### Crystals that contain tin and their density and mean nearest-neighbour distance

This page gathers density and mean nearest-neighbour distance for 15 crystals that contain tin. None of these numbers are measured. They come from PET-OMAD-S calculations run in UPET 0.3.1.

```
crystal      structure  density (g/cm³)  mean nearest-neighbour distance (Å)
Si4GeSn            P-1            3.742                                 2.39
Si2Sn             Imma            4.027                                 2.43
CsSn              Cmcm            4.508                                 3.37
Si5Ge4SnC2          Pm            4.535                                 2.16
Si3Ge2SnC2          Pm            4.916                                 2.07
Zn3Cd3SnSe7        R3m            5.404                                 2.53
GeSn2C2           Imm2            5.625                                 2.04
Ge3Sn3N8            Pm            5.658                                 1.89
GeSnPb2           Pmm2            7.245                                 2.76
WSnO4             Pnna            7.483                                 1.91
Zr5Sn3Se      P6_3/mcm            7.847                                 2.83
SnPb3O8           Immm            8.746                                 2.11
Ag9Sn5            P3m1            9.237                                 2.90
Hg4SnTe4Se         R3m            9.380                                 2.96
Pd3Sn            P-6m2           10.965                                 2.69
```

The highest density in the table belongs to Pd3Sn (10.965 g/cm³). The lowest density belongs to Si4GeSn (3.742 g/cm³). In this table there is no clear relation between mean nearest-neighbour distance and density.

Si3Ge2SnC2 and SnPb3O8 have nearly the same mean nearest-neighbour distance (2.07 Å and 2.11 Å), but their density differs clearly: 4.916 g/cm³ against 8.746 g/cm³. Averaged over the 4 crystals that contain silicon, the density is 4.305 g/cm³, compared with 7.463 g/cm³ for the rest.